Crystals that contain titanium: formation energy, bulk modulus and Poisson's ratio

For 10 crystals that contain titanium, the formation energy, bulk modulus and Poisson's ratio were calculated with SevenNet-0 using SevenNet, and the results are collected in the table below.

```
crystal	formation energy (eV/atom)	bulk modulus (GPa)	Poisson's ratio
Ti2MoN3 (P-3m1)	-1.26	291	0.359
TiMoN (R3m)	-0.98	261	0.307
Ti3TaCN3 (P-6m2)	-1.26	221	0.405
TiNiWMo (F-43m)	-0.22	220	0.400
TiSiPb2O6 (P4/mmm)	-2.08	175	0.280
Hf2TiN2 (R3m)	-1.50	171	0.370
TiNbAlMo (F-43m)	-0.31	154	0.448
Ti4NiPt3Ge4 (P-43m)	-0.84	134	0.414
Ti3Al8W (Amm2)	-0.41	105	0.434
BaTiTe3 (P6_3/mmc)	-1.16	29	0.446
```

Taken as a whole, the table suggests that a lower bulk modulus usually accompanies a higher Poisson's ratio. One departure from the trend involves Ti2MoN3 and TiSiPb2O6. The Poisson's ratio is 0.359 for Ti2MoN3 and 0.280 for TiSiPb2O6, whereas the bulk modulus is 291 GPa and 175 GPa respectively, so the bulk modulus of Ti2MoN3 is higher despite its higher Poisson's ratio. The bulk moduli of TiNbAlMo and BaTiTe3, at 154 GPa and 29 GPa, are well apart, even though their Poisson's ratios are nearly equal at 0.448 and 0.446. Among the crystals that contain nitrogen, 4 in all, the mean bulk modulus comes to 236 GPa, whereas the other entries give a mean of 136 GPa.